## Survey of shear modulus and mean nearest-neighbour distance in crystals that contain rhodium

Using GPAW with PBE, we computed the shear modulus and mean nearest-neighbour distance for a set of 9 crystals that contain rhodium, listed in the table that follows. One column, the mean atomic mass, is simply worked out from the formula rather than calculated.

```
crystal             shear modulus (GPa)  mean nearest-neighbour distance (Å)  mean atomic mass (u)
CuRh (P4/mmm)                        54                               2.6556                 83.23
LiIn2Rh (Heusler)                    37                               2.8258                 84.87
TaMnAlRh (F-43m)                    114                               2.6428                 91.44
CuRh3 (Cu3Au type)                   92                               2.6912                 93.07
Rh3Ge (Cu3Au type)                   58                               2.7246                 95.34
NbRh3 (Cu3Au type)                  146                               2.7550                100.41
AgRh3 (Cu3Au type)                   81                               2.7679                104.15
Pd3Rh (Cu3Au type)                   67                               2.7690                105.54
ZnRhIrGe (F-43m)                     44                               2.6344                108.28
```

The highest shear modulus belongs to NbRh3 and the lowest shear modulus to LiIn2Rh, with 146 GPa and 37 GPa respectively. There is no clear link between the shear modulus and the mean atomic mass in these results.